The defect formation energy, maximum shift of a host atom and outward shift of the neighbours tabulated here were calculated for 9 carbon vacancies. The calculations used PET-OMat-S and were run in UPET 0.3.1.

```
crystal   crystal structure                                      defect  defect formation energy (eV)  max. shift of a host atom (Å)  mean outward shift of neighbours (Å)
Si2GeC                 Pmm2   C vacancy (site 3 of 3), cell of 31 atoms                         1.868                          0.277                                 −0.15
Si4SnC5               I-4m2   C vacancy (site 3 of 3), cell of 49 atoms                         1.193                          0.171                                 −0.01
Si7C                  P-43m                 C vacancy, cell of 31 atoms                         3.203                          0.038                                  0.00
Ta2Si3C5                R3m   C vacancy (site 2 of 5), cell of 39 atoms                         0.727                          0.445                                  0.03
Ta2C              CdI2 type                 C vacancy, cell of 26 atoms                         2.819                          0.055                                  0.05
ThAl4C4                I4/m                 C vacancy, cell of 26 atoms                         1.026                          0.171                                  0.07
Zr2Ta5C7               C2/m   C vacancy (site 2 of 4), cell of 27 atoms                         0.594                          0.112                                  0.08
ZrHf4C5                C2/m  C vacancy (next to 6 Hf), cell of 29 atoms                         1.151                          0.110                                  0.10
GeC3                  P-4m2   C vacancy (next to 2 C), cell of 31 atoms                        −0.854                          0.352                                  0.34
```

The highest defect formation energy in the table belongs to the C vacancy in Si7C (3.203 eV). The lowest defect formation energy belongs to the C vacancy in GeC3 (−0.854 eV). Crystals with a higher defect formation energy tend, on the whole, to have a smaller outward shift of the neighbours. One departure from the trend involves the C vacancy in Si7C and the C vacancy in Si2GeC. The defect formation energy is 3.203 eV for the C vacancy in Si7C and 1.868 eV for the C vacancy in Si2GeC, whereas the outward shift of the neighbours is 0.00 Å and −0.15 Å respectively, so the outward shift of the neighbours of the C vacancy in Si7C is larger despite its higher defect formation energy. All defects are taken as neutral, with energies referred to exchange of atoms with the pure elements.